# Reading a table of crystals that contain platinum: density and mean nearest-neighbour distance

Here 11 crystals that contain platinum are set out with their density and mean nearest-neighbour distance. None of these figures is measured: each was computed with LDA in VASP.

\begin{tabular}{lrrr}
\hline
crystal & structure & density (g/cm³) & mean nearest-neighbour distance (Å) \\
\hline
Ni2PdPtO4 & C2/m & 9.86 & 1.92 \\
PtIrSi2 & Pmn2\_1 & 12.83 & 2.40 \\
PtSeS & P3m1 & 9.46 & 2.43 \\
Fe7Pt & Im-3m & 10.71 & 2.45 \\
PtGe & Pnma & 13.88 & 2.48 \\
InPt5Si & P4/mmm & 17.14 & 2.53 \\
YCu4Pt & F-43m & 10.95 & 2.56 \\
FePt3 & Cu3Au type & 18.91 & 2.71 \\
Pt4W & I4/m & 21.63 & 2.72 \\
AuPt & WC type & 20.66 & 2.77 \\
CdPtPb & Imma & 13.76 & 2.79 \\
\hline
\end{tabular}

The density is highest for Pt4W (21.63 g/cm³) and lowest for PtSeS (9.46 g/cm³). The mean nearest-neighbour distance and the density broadly rise together: the crystals with a larger mean nearest-neighbour distance are, for the most part, those with a higher density.

This does not hold for every pair. Although the mean nearest-neighbour distance of CdPtPb (2.79 Å) is larger than that of FePt3 (2.71 Å), the density of CdPtPb is lower: 13.76 g/cm³ against 18.91 g/cm³. Likewise, Fe7Pt has a larger mean nearest-neighbour distance than PtIrSi2 (2.45 Å and 2.40 Å respectively), while its density is lower (10.71 g/cm³ and 12.83 g/cm³). The mean nearest-neighbour distance hardly distinguishes InPt5Si (2.53 Å) from YCu4Pt (2.56 Å), yet their densities differ markedly, at 17.14 g/cm³ and 10.95 g/cm³.

It is usual for LDA to give slightly smaller volumes than those measured, so the densities it gives are slightly high.